## Table of lattice parameter a, density of states near the Fermi level and density for a set of crystals with the Heusler structure

This table brings together the lattice parameter a, density of states near the Fermi level and density of 14 crystals with the Heusler structure. The numbers come from calculations with optB88-vdW in CP2K. One column, the mean atomic mass, is simply worked out from the formula rather than calculated.

| crystal | a (Å) | DOS within 0.2 eV of the Fermi level (states/eV per atom) | mean atomic mass (u) | density (g/cm³) |
|---|---|---|---|---|
| Al2RhRu | 6.008 | 0.29 | 64.5 | 7.9 |
| CaCdAu2 | 7.004 | 0.39 | 136.6 | 10.6 |
| Mg2AgAu | 6.638 | 0.26 | 88.4 | 8.0 |
| YPt2Sn | 6.868 | 0.51 | 149.4 | 12.3 |
| NbAlRu2 | 6.205 | 0.08 | 80.5 | 9.0 |
| AlRu2W | 6.137 | 1.04 | 103.2 | 11.9 |
| Al2NiRu | 5.901 | 0.42 | 53.4 | 6.9 |
| CaCdPd2 | 6.769 | 0.44 | 91.3 | 7.8 |
| AlRu2Mo | 6.136 | 0.97 | 81.3 | 9.3 |
| LiRh2As | 5.971 | 0.63 | 71.9 | 9.0 |
| Al2CoRu | 5.872 | 0.53 | 53.5 | 7.0 |
| YPd2Sn | 6.833 | 0.53 | 105.1 | 8.8 |
| Sc2AgAu | 6.800 | 0.81 | 98.7 | 8.3 |
| LuPd2Sn | 6.751 | 0.46 | 126.6 | 10.9 |

- Among these crystals, CaCdAu2 has the largest lattice parameter a, at 7.004 Å, while Al2CoRu has the smallest lattice parameter a, at 5.872 Å.
- As a rule, though not without exceptions, a crystal with a higher mean atomic mass in this table also has a larger lattice parameter a.
- Not every crystal fits, though. AlRu2W has a mean atomic mass of 103.2 u against 88.4 u for Mg2AgAu, but its lattice parameter a, at 6.137 Å, is smaller than the 6.638 Å of Mg2AgAu.
- For the 6 entries that contain ruthenium, the mean lattice parameter a comes to 6.043 Å, while the remaining crystals average 6.704 Å.